## The maximum atomic spin moment and maximum gap near the Fermi level of point defects in crystals that contain sulfur from calculation

Listed below are the maximum atomic spin moment and maximum gap near the Fermi level of 14 point defects in crystals that contain sulfur. All values were calculated with HSEsol in VASP 6.6.1. Before the calculations, each structure was relaxed with r2SCAN.

```
crystal,crystal structure,defect,max. spin moment of an atom (μB),max. gap near the Fermi level (eV)
In2S3,R-3c,"As-doped, cell of 30 atoms",0.3,0.50
InAgS2,I-42d,"In-on-Ag antisite, cell of 32 atoms",0.0,0.69
ZrPtSe2S2,–,"8.33% I, sheet",0.3,0.83
Cr2CdS4,spinel,12.5% P,3.1,0.85
BiSbS3,–,"Pb-doped, sheet, cell of 20 atoms",0.1,0.91
Rb4MoS4,P-43m,"S vacancy, cell of 35 atoms",2.0,0.92
SnS2,–,"Sb-doped, sheet, cell of 36 atoms",0.2,0.92
TlBS3,P2_1/c,12.5% Si,0.2,1.13
Mg2SeS,P3m1,"Bi-doped, cell of 32 atoms",0.4,1.46
MoS2,–,"7.14% Cl, sheet",0.4,1.51
GaInSeS,–,"Ga vacancy, sheet, cell of 35 atoms",0.1,1.79
Li3NbS4,P-43m,25% As,0.3,2.24
MgCdS2,P3m1,"Mg vacancy, cell of 35 atoms",0.3,2.41
CaSO4,Cmcm,"Ca vacancy, cell of 47 atoms",0.3,7.41
```

In this set, the maximum gap near the Fermi level does not follow the maximum atomic spin moment in any clear way. The Ca vacancy in CaSO4 has the largest maximum gap near the Fermi level in the table (7.41 eV), and As-doped In2S3 has the smallest maximum gap near the Fermi level (0.50 eV).